# Lattice parameter a and formation energy of crystals of space group Pm that contain iodine

This table lists the lattice parameter a and formation energy of 8 crystals of space group Pm that contain iodine, calculated with r2SCAN+D3(BJ) in VASP.

```
crystal      a (Å)  formation energy (eV/atom)
Bi4S4I3Cl   8.5063                       -0.69
Ti2P3I3     7.0681                       -0.59
TiSiP2I2    6.5060                       -0.44
WAsI        6.2417                        0.15
W2As2IBr    6.2263                        0.08
ReWMo2P4I4  6.1683                       -0.02
Hf2P3I3     6.0678                       -0.62
Zr2P3I3     5.9393                       -0.72
```

Values of the lattice parameter a lie between 5.9393 Å, for Zr2P3I3, and 8.5063 Å, for Bi4S4I3Cl. The lattice parameter a does not follow the formation energy in any evident way within this set. Moving down the group does not give a uniform change in the lattice parameter a: Ti2P3I3 7.0681 Å, Zr2P3I3 5.9393 Å, Hf2P3I3 6.0678 Å. These calculations do not indicate which of the crystals can actually be made. Some of the entries exist only on paper.